This table contains 11 crystals of space group P3m1 with their formation energy, density and mean nearest-neighbour distance, calculated with rev-vdW-DF2 in VASP 6.6.1. Mean atomic mass is derived from the formula, not from the calculations.

\begin{tabular}{lrrrr}
\hline
crystal & formation energy (eV/atom) & density (g/cm³) & mean atomic mass (u) & mean nearest-neighbour distance (Å) \\
\hline
ZnSiGe2O5 & -1.45 & 4.521 & 35 & 1.9244 \\
NbMo3Se3S5 & -0.93 & 5.626 & 65 & 2.4702 \\
Re4Te5SeS2 & 0.06 & 9.630 & 127 & 2.5859 \\
Pt4Te3Se5 & -0.35 & 9.720 & 130 & 2.6081 \\
GeSn2Se3S3 & -0.34 & 5.035 & 71 & 2.6136 \\
Ge2BiAsSe5 & -0.22 & 6.133 & 92 & 2.7148 \\
Ga3In5Te8 & -0.29 & 5.480 & 113 & 2.7409 \\
Nb2W2Te7Se & -0.28 & 8.321 & 127 & 2.7411 \\
TaGe2SbTe5 & -0.04 & 7.025 & 121 & 2.8342 \\
MoSn3Te4Se4 & -0.10 & 6.587 & 107 & 2.8346 \\
GeBiSb3Se7 & -0.29 & 6.222 & 100 & 2.8470 \\
\hline
\end{tabular}

Density and mean atomic mass tend to rise together across the table. One exception: density is 6.133 g/cm³ for Ge2BiAsSe5 and 5.480 g/cm³ for Ga3In5Te8, while mean atomic mass is 92 u for Ge2BiAsSe5 and 113 u for Ga3In5Te8, so the mean atomic mass of Ge2BiAsSe5 is lower despite its higher density. Ga3In5Te8 has heavier atoms than Ge2BiAsSe5 but is still less dense, because each atom occupies more space, 34.2 Å³ compared with 24.8 Å³. The highest density in the table is that of Pt4Te3Se5 (9.720 g/cm³), the lowest that of ZnSiGe2O5 (4.521 g/cm³). Crystals that contain tellurium (6 entries) have a mean density of 7.794 g/cm³, the others one of 5.507 g/cm³.